Exercise on tungsten-doped crystals: change in volume per atom, substitution energy and distance to the site's neighbours

The table below lists the change in volume per atom, substitution energy and distance to the site's neighbours of 8 tungsten-doped crystals, all calculated with PET-OMat-S+D3(BJ) in UPET.

| crystal | crystal structure | defect | change in volume (%) | substitution energy (eV) | mean distance to neighbours (Å) |
|---|---|---|---|---|---|
| CdTe | zinc blende | W-doped, cell of 32 atoms | -0.632 | 4.20 | 2.677 |
| GaSe | P-6m2 | W-doped, cell of 32 atoms | -0.118 | 3.75 | 2.446 |
| Zr4Ru2N | Fd-3m | W-doped, cell of 28 atoms | -0.943 | 0.64 | 2.593 |
| MoSe2 | P6_3/mmc | W-doped, cell of 24 atoms | 0.120 | 0.39 | 2.528 |
| Mo4Se7S | P3m1 | W-doped, cell of 36 atoms | 0.063 | 0.39 | 2.527 |
| Mo4Se3S5 | P3m1 | W-doped, cell of 36 atoms | 0.102 | 0.29 | 2.462 |
| Mo2SeS3 | C2/m | W-doped, cell of 24 atoms | 0.167 | 0.25 | 2.440 |
| MoS2 | P6_3/mmc | W-doped, cell of 24 atoms | 0.156 | 0.18 | 2.400 |

The distance to the site's neighbours is largest for W-doped CdTe, at 2.677 Å, and smallest for W-doped MoS2, at 2.400 Å. Compare the distance to the site's neighbours with the substitution energy: where one is larger, the other is usually higher too. W-doped MoSe2 and W-doped GaSe go against this. The distance to the site's neighbours is larger for W-doped MoSe2 (2.528 Å) than for W-doped GaSe (2.446 Å), whereas the substitution energy of W-doped MoSe2, 0.39 eV, is lower than that of W-doped GaSe, 3.75 eV. W-doped GaSe (2.446 Å) and W-doped Mo2SeS3 (2.440 Å) are close in distance to the site's neighbours, yet they stand well apart in substitution energy, at 3.75 eV and 0.25 eV. Each defect is neutral, and its energy is taken with the pure elements as the source and sink of atoms.